We now look at 7 nitrogen vacancies. Their maximum gap near the Fermi level and maximum atomic spin moment, as given below, come from LAK calculations carried out in VASP 6.6.1. The crystal structures were not relaxed with the same method. That step had already been done with r2SCAN.

| crystal | crystal structure | defect | max. gap near the Fermi level (eV) | max. spin moment of an atom (μB) |
|---|---|---|---|---|
| Si2N2O | Cmc2_1 | N vacancy, cell of 29 atoms | 1.8 | 0.198 |
| Hf3Si3N8 | C2 | N vacancy (site 4 of 4), cell of 27 atoms | 1.4 | 0.357 |
| Si3Ge3N8 | P3 | N vacancy (site 6 of 8), cell of 27 atoms | 2.8 | 0.119 |
| AlBN2 | P3m1 | N vacancy (next to 1 B), cell of 35 atoms | 2.8 | 0.308 |
| GaAlN2 | R3m | N vacancy (next to 3 Al and 1 Ga), cell of 27 atoms | 2.6 | 0.221 |
| Si2GeN4 | P1 | N vacancy (site 6 of 16), cell of 27 atoms | 1.1 | 0.252 |
| Si2Ge3SnN8 | Pm | N vacancy (site 1 of 8), cell of 27 atoms | 0.6 | 0.205 |

If we compare the maximum gap near the Fermi level with the maximum atomic spin moment, no consistent pattern appears for these crystals.